The table below collects the maximum shift of a host atom and outward shift of the neighbours for 9 indium vacancies. Every value comes from an r2SCAN+D3(BJ) calculation carried out in VASP 6.6.1.

\begin{tabular}{lrrrr}
\hline
crystal & crystal structure & defect & max. shift of a host atom (Å) & mean outward shift of neighbours (Å) \\
\hline
Ga2In2Se3S & P3m1 & In vacancy (next to 1 In and 3 Se), cell of 31 atoms & 1.4 & 0.170 \\
In4PN3 & P-43m & In vacancy, cell of 31 atoms & 0.7 & 0.134 \\
In2SeS & P-3m1 & In vacancy (next to 1 In and 3 Se), cell of 31 atoms & 1.3 & 0.093 \\
Zn3In2S6 & P3m1 & In vacancy (6-fold site), cell of 32 atoms & 0.2 & -0.056 \\
GaIn2S4 & P3m1 & In vacancy (4-fold site), cell of 27 atoms & 0.5 & -0.263 \\
In2TeSe & Pmn2\_1 & In vacancy (site 1 of 4), cell of 31 atoms & 1.6 & -0.351 \\
InSe & R3m & In vacancy (site 2 of 2), cell of 27 atoms & 1.3 & -0.758 \\
GaIn3Se3S & P3m1 & In vacancy (next to 1 In and 3 Se), cell of 31 atoms & 1.3 & -0.768 \\
GaInS2 & P-6m2 & In vacancy, cell of 31 atoms & 1.3 & -0.779 \\
\hline
\end{tabular}

Of all entries, the In vacancy in Ga2In2Se3S has the largest outward shift of the neighbours, at 0.170 Å, while the In vacancy in GaInS2 has the smallest outward shift of the neighbours, at -0.779 Å. The outward shifts of the neighbours do not follow the maximum shifts of a host atom in any clear way across this set.